## Computed Fermi velocity, mean nearest-neighbour distance, formation energy and density of states near the Fermi level for crystals that contain nickel

Calculations with PBEsol, performed in VASP 6.6.1, provide the Fermi velocity, mean nearest-neighbour distance, formation energy and density of states near the Fermi level of the 15 crystals that contain nickel shown below.

| crystal | mean Fermi velocity (×10⁵ m/s) | mean nearest-neighbour distance (Å) | formation energy (eV/atom) | DOS within 0.2 eV of the Fermi level (states/eV per atom) |
|---|---|---|---|---|
| FeNi3 (C2/m) | 2.541 | 2.4576 | -0.03 | 1.179 |
| Ni3Pd (P-6m2) | 1.972 | 2.4640 | 0.10 | 2.033 |
| Ni3Au (R-3m) | 2.312 | 2.4723 | 0.18 | 1.505 |
| VGaNi2 (Heusler) | 2.267 | 2.4786 | -0.32 | 0.902 |
| TiNi2Cu (Heusler) | 3.325 | 2.4807 | -0.30 | 0.918 |
| Ni2Pt (P-3m1) | 2.861 | 2.4855 | 0.01 | 1.581 |
| CoNiPd2 (Pmm2) | 2.906 | 2.5023 | 0.05 | 1.074 |
| Co2NiSn (Heusler) | 2.201 | 2.5311 | 0.02 | 1.396 |
| Ni2AgGe (Heusler) | 5.679 | 2.5467 | -0.06 | 0.578 |
| Ni2CuSn (Heusler) | 6.311 | 2.5539 | -0.18 | 0.532 |
| NiSn2 (P-3m1) | 9.050 | 2.5759 | -0.11 | 0.411 |
| NiPtIr2 (P3m1) | 3.120 | 2.5944 | 0.07 | 1.482 |
| Zn3Ni (Cu3Au type) | 9.233 | 2.6029 | -0.17 | 0.352 |
| InNiAg (I4mm) | 6.876 | 2.6533 | 0.01 | 0.475 |
| NiCuPdSn (Pmmm) | 5.886 | 2.6549 | -0.26 | 0.431 |

As a rule, though with some exceptions, the Fermi velocity is lower for crystals whose density of states near the Fermi level is higher. Against this tendency, the Fermi velocity of NiPtIr2 is higher than that of VGaNi2, 3.120 ×10⁵ m/s as opposed to 2.267 ×10⁵ m/s, even though NiPtIr2 has the higher density of states near the Fermi level of the two (1.482 states/eV per atom as opposed to 0.902 states/eV per atom). The comparison of Ni2Pt with Co2NiSn also runs against the tendency. With a density of states near the Fermi level of 1.581 states/eV per atom, compared with 1.396 states/eV per atom for Co2NiSn, Ni2Pt has the higher density of states near the Fermi level of the two, but its Fermi velocity is higher: 2.861 ×10⁵ m/s against 2.201 ×10⁵ m/s.